The minimum direct gaps given below for 8 crystals that contain lithium were obtained from LDA calculations performed with FLEUR. Structural relaxation had been carried out with PBEsol before the present calculations. The mean atomic mass listed in the table is not a calculated quantity but follows directly from the chemical formula.

\begin{tabular}{lrrr}
\hline
crystal & structure & mean atomic mass (u) & minimum direct gap (eV) \\
\hline
Li2PdH4 & I4/mmm & 18 & 2.0 \\
LiTaO3 & Cmcm & 47 & 3.7 \\
Li8ZrO6 & R-3 & 16 & 5.2 \\
Li2TaNbO6 & R-3 & 38 & 3.0 \\
LiLaSO & P4/nmm & 48 & 3.0 \\
Li2CdSiO4 & C2/m & 27 & 2.7 \\
Li3N & P6/mmm & 9 & 1.4 \\
LiF & rock salt & 13 & 9.0 \\
\hline
\end{tabular}

The minimum direct gap and the mean atomic mass do not appear to be correlated in any obvious way for these crystals. Across the table, the minimum direct gap is largest for LiF (9.0 eV) and smallest for Li3N (1.4 eV).